This table holds the surface energy and work function of 10 films with (110) faces, calculated with PBEsol in VASP.

\begin{tabular}{lrrrr}
\hline
crystal & crystal structure & film & surface energy (J/m²) & work function (eV) \\
\hline
GeSnSb2(110) & I-42d & 11.5 Å & 0.4 & 4.16 \\
In4Ni(110) & Ccce & 5.4 Å & 0.6 & 4.19 \\
CuTe(110) & rock salt & 5.7 Å & 0.7 & 4.72 \\
Al4CuAu(110) & Cmme & 11.0 Å & 1.0 & 4.48 \\
TiRuO4(110) & I4\_1md & 9.3 Å & 1.3 & 6.33 \\
ThS(110) & rock salt & 4.0 Å & 1.4 & 3.10 \\
NbAs2(110) & C2/m & 9.3 Å & 1.5 & 4.97 \\
Zr2CN(110) & P4/mmm & 6.9 Å & 1.7 & 2.95 \\
NbAs(110) & I4\_1md & 8.5 Å & 2.1 & 4.09 \\
TiPdSi(110) & half-Heusler & 6.2 Å & 2.2 & 4.20 \\
\hline
\end{tabular}

Of all entries, TiRuO4(110) comes out with the largest work function (6.33 eV). The smallest work function is that of Zr2CN(110), at 2.95 eV. Set side by side, the surface energies and work functions of these crystals show no clear pattern.